This section reports calculated mean nearest-neighbour distance and maximum zone-centre phonon frequency without LO shift for 8 crystals of space group P2_1/c. All values were obtained with PBEsol as implemented in the unnamed plane-wave code.

```
crystal    mean nearest-neighbour distance (Å)  max. phonon at Γ, no LO shift (cm⁻¹)
TaIrO4                                   2.015                                722.71
BaSnS2                                   2.695                                275.99
HfTiPb2O6                                2.108                                806.58
ZrSnO4                                   2.069                                744.46
MgAlPO5                                  1.651                               1154.79
RhAs2                                    2.432                                299.20
ZnP4                                     2.236                                471.24
HgP4                                     2.246                                460.77
```

No crystal in the table exceeds the maximum zone-centre phonon frequency without LO shift of MgAlPO5, which is 1154.79 cm⁻¹, and none falls below that of BaSnS2, which is 275.99 cm⁻¹. In general, the maximum zone-centre phonon frequency without LO shift is lower where the mean nearest-neighbour distance is larger, with some exceptions. One departure from the trend concerns HfTiPb2O6 and TaIrO4. With a mean nearest-neighbour distance of 2.108 Å, HfTiPb2O6 lies above TaIrO4 at 2.015 Å, but its maximum zone-centre phonon frequency without LO shift, 806.58 cm⁻¹, is higher than that of TaIrO4, 722.71 cm⁻¹. The mean maximum zone-centre phonon frequency without LO shift is 857.13 cm⁻¹ for the 4 crystals that contain oxygen and 376.80 cm⁻¹ for all other crystals in the table.